Below are the band gap and effective electron mass of 10 crystals of space group Cmc2_1. None of these numbers are measured. They come from PBE calculations done in CP2K. For the structures themselves, a relaxation with PBEsol was done first, and these calculations start from it.

```json
[
  {"crystal": "Cs2LiVO4", "band gap (eV)": 4.020, "electron mass (mₑ)": 3.7},
  {"crystal": "Cs2VAgO4", "band gap (eV)": 2.782, "electron mass (mₑ)": 0.6},
  {"crystal": "LaSbO4", "band gap (eV)": 2.128, "electron mass (mₑ)": 0.5},
  {"crystal": "Cs2S3", "band gap (eV)": 1.356, "electron mass (mₑ)": 0.7},
  {"crystal": "Rb2S3", "band gap (eV)": 1.307, "electron mass (mₑ)": 0.6},
  {"crystal": "K2S3", "band gap (eV)": 1.270, "electron mass (mₑ)": 0.6},
  {"crystal": "Si2As2O", "band gap (eV)": 1.103, "electron mass (mₑ)": 0.4},
  {"crystal": "Ta2NbN5", "band gap (eV)": 1.024, "electron mass (mₑ)": 0.4},
  {"crystal": "TaNb2N5", "band gap (eV)": 0.936, "electron mass (mₑ)": 0.4},
  {"crystal": "RbYCdAs2", "band gap (eV)": 0.825, "electron mass (mₑ)": 0.3}
]
```

The effective electron mass is largest for Cs2LiVO4, with 3.7 mₑ, and smallest for RbYCdAs2, with 0.3 mₑ. If you compare band gaps and effective electron masses, the crystals with the larger band gaps mostly also have the larger effective electron masses. Cs2VAgO4 goes against this. Its band gap is larger than that of Cs2S3 (2.782 eV against 1.356 eV), yet its effective electron mass is smaller (0.6 mₑ against 0.7 mₑ).